# Lattice parameter c, density and band gap in crystals of space group Imm2 that contain phosphorus

For 10 crystals of space group Imm2 that contain phosphorus, we calculated the lattice parameter c, density and band gap with GFN1-xTB, using tblite. The results are collected in the table that follows. One column is different in kind: the mean atomic mass is simply worked out from the formula of each crystal.

<table>
<tr><th>crystal</th><th>c (Å)</th><th>density (g/cm³)</th><th>band gap (eV)</th><th>mean atomic mass (u)</th></tr>
<tr><td>B3As2P</td><td>4.661</td><td>4.7</td><td>1.49</td><td>35.5</td></tr>
<tr><td>B5As2P3</td><td>4.625</td><td>4.0</td><td>1.71</td><td>29.7</td></tr>
<tr><td>B3AsP2</td><td>4.615</td><td>3.8</td><td>1.77</td><td>28.2</td></tr>
<tr><td>B3PN2</td><td>3.940</td><td>3.3</td><td>3.20</td><td>15.2</td></tr>
<tr><td>B5P3N2</td><td>4.208</td><td>3.1</td><td>2.12</td><td>17.5</td></tr>
<tr><td>GaB3P2N2</td><td>5.163</td><td>2.8</td><td>0.76</td><td>24.0</td></tr>
<tr><td>AlB3PN3</td><td>5.052</td><td>2.5</td><td>1.62</td><td>16.6</td></tr>
<tr><td>AlB3P2N2</td><td>5.060</td><td>2.3</td><td>0.59</td><td>18.7</td></tr>
<tr><td>B4P3N</td><td>5.257</td><td>2.2</td><td>0.75</td><td>18.8</td></tr>
<tr><td>AlB7P8</td><td>5.852</td><td>2.2</td><td>0.00</td><td>21.9</td></tr>
</table>

- Of all the crystals in the table, B3PN2 has the largest band gap, at 3.20 eV, and AlB7P8 has the smallest, at 0.00 eV.
- On the whole, the lattice parameter c and the band gap move in opposite directions: where the lattice parameter c is larger, the band gap is usually smaller.
- Compare GaB3P2N2 and AlB3P2N2: the lattice parameter c is larger for GaB3P2N2 (5.163 Å, against 5.060 Å), while the band gap is larger (0.76 eV, against 0.59 eV).
- On average, the band gap is 0.74 eV for the 3 crystals that contain aluminium and 1.69 eV for the remaining ones.